The formation energy, phonon-limited resistivity at 300 K and electron–phonon coupling constant of crystals that contain cobalt

The following table lists 9 crystals that contain cobalt together with their formation energy, phonon-limited resistivity at 300 K and electron–phonon coupling constant, values that were obtained from r2SCAN calculations carried out in the unnamed plane-wave code.

| crystal | structure | formation energy (eV/atom) | resistivity from phonons at 300 K (μΩ cm) | electron–phonon coupling λ |
|---|---|---|---|---|
| NbAl5Co4 | P4/mmm | −0.51 | 10.70 | 0.12 |
| AlGaCo2 | P4/mmm | −0.36 | 5.01 | 0.08 |
| CoAuSn2 | P-3m1 | −0.04 | 11.29 | 0.35 |
| CoPtSiGe | Pmn2_1 | −0.42 | 24.32 | 0.25 |
| TaCo6Mo | P-6m2 | 0.03 | 16.90 | 0.25 |
| CoW | P4/mmm | 0.19 | 6.98 | 0.26 |
| AlCo | CsCl type | −0.55 | 3.47 | 0.06 |
| V3Co | Pm-3n | −0.17 | 22.35 | 0.26 |
| CaCo2Ge2 | I4/mmm | −0.41 | 13.26 | 0.17 |

The highest formation energy in the table is found for CoW, namely 0.19 eV/atom, and the lowest for AlCo, namely −0.55 eV/atom. Looking across the table, the formation energy is mostly higher where the electron–phonon coupling constant is larger, even if this does not hold for every pair of crystals. The comparison between CoPtSiGe and AlGaCo2 does not fit this picture. The electron–phonon coupling constant of CoPtSiGe is 0.25, larger than the 0.08 of AlGaCo2, but the formation energy of CoPtSiGe is lower, at −0.42 eV/atom compared with −0.36 eV/atom. A further exception is found for V3Co and TaCo6Mo. Of the two, V3Co has the larger electron–phonon coupling constant (0.26 against 0.25), yet its formation energy of −0.17 eV/atom is lower than the 0.03 eV/atom of TaCo6Mo. The mean formation energy is −0.47 eV/atom among the 3 crystals that contain aluminium and −0.14 eV/atom among those that do not.